What follows is a table of 11 oxygen vacancies with their outward shift of the neighbours, maximum shift of a host atom and defect formation energy, each value calculated with PBEsol in GPAW.

| crystal | crystal structure | defect | mean outward shift of neighbours (Å) | max. shift of a host atom (Å) | defect formation energy (eV) |
|---|---|---|---|---|---|
| CaSeO4 | I4_1/a | O vacancy, cell of 23 atoms | -0.11 | 0.21 | 1.1 |
| RuO2 | P4_2/mnm | O vacancy, cell of 23 atoms | -0.01 | 0.04 | 3.8 |
| SnSiO4 | Cmmm | O vacancy (4-fold site), cell of 23 atoms | -0.22 | 0.82 | 3.7 |
| GeSnO4 | Pmn2_1 | O vacancy (next to 3 Ge), cell of 23 atoms | -0.01 | 0.15 | 4.5 |
| Zr3SiO8 | Cmmm | O vacancy (next to 3 Zr), cell of 23 atoms | -0.05 | 0.27 | 6.3 |
| Cr3AlCl4O4 | – | O vacancy (next to 4 Cr), sheet, cell of 23 atoms | -0.01 | 0.08 | 4.7 |
| MgZn2O3 | R3 | O vacancy (site 4 of 4), cell of 23 atoms | -0.21 | 0.28 | 3.9 |
| HfGeO4 | Cmmm | O vacancy (next to 1 Ge and 2 Hf), cell of 23 atoms | -0.13 | 0.53 | 5.2 |
| ZnCdO2 | P4/mmm | O vacancy (next to 4 Cd and 2 Zn), cell of 31 atoms | -0.05 | 0.15 | 2.8 |
| NaScO2 | R-3m | O vacancy, cell of 27 atoms | 0.05 | 0.05 | 6.8 |
| ZrHfTi2O8 | Pm | O vacancy (site 1 of 8), cell of 23 atoms | 0.01 | 0.14 | 5.0 |

The maximum shift of a host atom and the outward shift of the neighbours broadly run against each other here, so that a larger maximum shift of a host atom usually comes with a smaller outward shift of the neighbours. An example that does not follow the pattern is the O vacancy in ZrHfTi2O8, whose maximum shift of a host atom of 0.14 Å exceeds the 0.04 Å of the O vacancy in RuO2, while the outward shift of the neighbours of the O vacancy in ZrHfTi2O8 (0.01 Å) is larger than that of the O vacancy in RuO2 (-0.01 Å). Of all the crystals in the table, the O vacancy in SnSiO4 has the largest maximum shift of a host atom, at 0.82 Å, while the O vacancy in RuO2 has the smallest, at 0.04 Å. The defects considered are neutral, and the energies are for exchanging atoms with the pure elements.